This table lists the mean nearest-neighbour distance and Debye temperature of 11 crystals of space group C2 that contain nitrogen. All values were calculated with SevenNet-0 in SevenNet.

\begin{tabular}{lrr}
\hline
crystal & mean nearest-neighbour distance (Å) & elastic Debye temperature (K) \\
\hline
Si3Ge3N8 & 1.77 & 749.9 \\
HfSi3Ge2N8 & 1.78 & 553.5 \\
Si3Ge2SnN8 & 1.78 & 646.7 \\
Si3Sn3N8 & 1.81 & 504.8 \\
Sc4N3F3 & 2.09 & 504.7 \\
Zr2Hf2TiAlN6 & 2.15 & 550.2 \\
In4N3F3 & 2.18 & 342.8 \\
Zr6Hf4VAlN12 & 2.19 & 470.0 \\
Y2Sc4AlIn3N10 & 2.22 & 537.4 \\
Ta3NbN4 & 2.23 & 503.0 \\
ZrHf5N2 & 2.25 & 231.8 \\
\hline
\end{tabular}

As a rule, the Debye temperature is lower where the mean nearest-neighbour distance is larger. This is a tendency, not a strict law. Compare Zr2Hf2TiAlN6 with Si3Sn3N8. Although Zr2Hf2TiAlN6 has the larger mean nearest-neighbour distance (2.15 Å, against 1.81 Å), its Debye temperature of 550.2 K is higher than the 504.8 K of Si3Sn3N8. Compare Y2Sc4AlIn3N10 with Sc4N3F3 as well: Y2Sc4AlIn3N10 has the larger mean nearest-neighbour distance of the two, 2.22 Å against 2.09 Å, and still its Debye temperature, 537.4 K, is higher than the 504.7 K found for Sc4N3F3.